Films with (11-20) faces: density of states near the Fermi level and work function

This table collects density of states near the Fermi level and work function for 9 films with (11-20) faces, each calculated with optB88-vdW in CP2K. Geometries come from a prior relaxation with PBEsol.

| crystal | crystal structure | film | DOS within 0.2 eV of the Fermi level (states/eV per atom) | work function (eV) |
|---|---|---|---|---|
| AgInTe2(11-20) | R-3m | 6.3 Å | 0.545 | 4.837 |
| SrHfBiSb(11-20) | R3m | 6.4 Å | 0.927 | 3.723 |
| YZrHCl(11-20) | R3m | 5.3 Å | 1.013 | 3.242 |
| TiNb3CN3(11-20) | R3m | 7.7 Å | 0.414 | 3.947 |
| TiTaC(11-20) | P3m1 | 9.2 Å | 0.778 | 3.605 |
| ZrWC2(11-20) | P-6m2 | 9.1 Å | 0.619 | 3.663 |
| CdAu(11-20) | R-3m | 7.5 Å | 0.416 | 4.600 |
| ZrHfN2(11-20) | P-6m2 | 4.7 Å | 0.642 | 3.868 |
| Nb2CN(11-20) | P-6m2 | 6.0 Å | 0.642 | 4.344 |

Crystals with a larger work function mostly have a lower density of states near the Fermi level. AgInTe2(11-20) and TiNb3CN3(11-20) go against this: AgInTe2(11-20) has the larger work function of the two (4.837 eV against 3.947 eV), yet its density of states near the Fermi level is higher, 0.545 states/eV per atom against 0.414 states/eV per atom.